### Films that contain indium and their calculated band gap and electron affinity

Listed below are the calculated band gap and electron affinity of 6 films that contain indium. All values come from vdW-DF-cx calculations carried out in SIESTA. The crystal structures had been relaxed with PBEsol before these calculations.

| crystal | crystal structure | film | band gap (eV) | electron affinity (eV) |
|---|---|---|---|---|
| InN(11-20) | wurtzite | 7.1 Å | 0.626 | 4.7 |
| Al2GaInP4(010) | Cm | 9.8 Å | 0.985 | 4.4 |
| GaInS3(10-10) | R32 | 5.5 Å | 1.971 | 4.3 |
| AlIn4As3P2(100) | I-4m2 | 8.4 Å | 1.178 | 3.9 |
| GaInSbAs(11-20) | P3m1 | 4.3 Å | 1.570 | 3.6 |
| In5SbP4(11-20) | R3m | 4.2 Å | 1.691 | 3.5 |

The band gap is largest for GaInS3(10-10), at 1.971 eV, and smallest for InN(11-20), at 0.626 eV. On the whole, a larger band gap goes together with a smaller electron affinity in this table. An exception is found in GaInS3(10-10) and GaInSbAs(11-20): although the band gap of GaInS3(10-10) is larger (1.971 eV against 1.570 eV), its electron affinity is larger than that of GaInSbAs(11-20) (4.3 eV against 3.6 eV).